**Calculated work function and mean nearest-neighbour distance of films that contain germanium**

Here we compare 12 films that contain germanium. For each, the table gives the work function and mean nearest-neighbour distance. These were calculated with PBE, using VASP.

\begin{tabular}{lrrrr}
\hline
crystal & crystal structure & film & work function (eV) & mean nearest-neighbour distance (Å) \\
\hline
Mg5Ge(10-10) & R32 & 9.4 Å & 3.5 & 2.84 \\
Al2GeSn3(010) & – & 8 Å, Al at the surface & 4.0 & 2.76 \\
WSiGe(010) & Cmcm & 8.1 Å & 4.3 & 2.59 \\
NbIrGe(001) & Pnma & 7.5 Å & 4.5 & 2.55 \\
TiSiGe(001) & C2/c & 8.7 Å & 3.8 & 2.53 \\
PtGe2(010) & – & 12 Å, Ge at the surface & 4.6 & 2.51 \\
NiPd2IrGe2(001) & P-4m2 & 12.9 Å & 4.6 & 2.50 \\
MgNi2AgGe2(100) & Pmn2\_1 & 4.0 Å & 4.1 & 2.44 \\
PtRuSiGe(001) & P2\_1 & 9.9 Å & 4.4 & 2.39 \\
Ti2Ni2SiGe(100) & Pmn2\_1 & 3.7 Å & 4.4 & 2.38 \\
CoGe(110) & C2/m & 7.1 Å & 4.7 & 2.36 \\
Ni3Si2Ge(100) & – & 8 Å, Ge at the surface & 4.7 & 2.32 \\
\hline
\end{tabular}

Look at the mean nearest-neighbour distance and the work function side by side. Where the mean nearest-neighbour distance is larger, the work function is mostly smaller. An exception appears with NbIrGe(001) and MgNi2AgGe2(100). Of the two, NbIrGe(001) has the larger mean nearest-neighbour distance: 2.55 Å versus 2.44 Å. Its work function, however, is larger: 4.5 eV versus 4.1 eV.

Likewise, compare PtGe2(010) with PtRuSiGe(001). The mean nearest-neighbour distance of PtGe2(010) is 2.51 Å, and that of PtRuSiGe(001) is 2.39 Å. The larger mean nearest-neighbour distance belongs to PtGe2(010). The work function of PtGe2(010) is nevertheless larger, with 4.6 eV against 4.4 eV. For TiSiGe(001) and PtGe2(010), the mean nearest-neighbour distance nearly matches, at 2.53 Å and 2.51 Å. The work function clearly does not, at 3.8 eV and 4.6 eV.